Using Quantum ESPRESSO with PBE, the effective electron mass and ionisation energy were calculated for 10 single layers, and the results are gathered in the table.

```
crystal   electron mass (mₑ)  ionisation energy (eV)
CdF2                     0.6                   8.781
InBr3                    0.7                   7.356
Bi2S3                    0.2                   6.467
HgI2                     0.5                   6.236
GaInSe2                  0.2                   5.891
CuCl                     0.5                   5.649
BiSbSe3                  0.1                   5.640
Bi4Te3S3                 0.1                   5.576
Bi2Te2Se                 0.1                   5.501
Bi2Te3                   0.1                   5.432
```

Broadly, crystals with a higher ionisation energy also tend to have a larger effective electron mass. Still, there are departures from the trend, such as Bi2S3 and CuCl. Here Bi2S3 has the higher ionisation energy, at 6.467 eV against 5.649 eV, while its effective electron mass is smaller, at 0.2 mₑ against 0.5 mₑ. Compare CuCl (ionisation energy 5.649 eV, effective electron mass 0.5 mₑ) with BiSbSe3 (ionisation energy 5.640 eV, effective electron mass 0.1 mₑ): nearly equal in ionisation energy, yet clearly apart in effective electron mass. Of the crystals in the table, 3 contain tellurium. Their mean ionisation energy is 5.503 eV, against 6.574 eV for the others. At one end of the range sits CdF2, with an ionisation energy of 8.781 eV. At the other end is Bi2Te3, with 5.432 eV.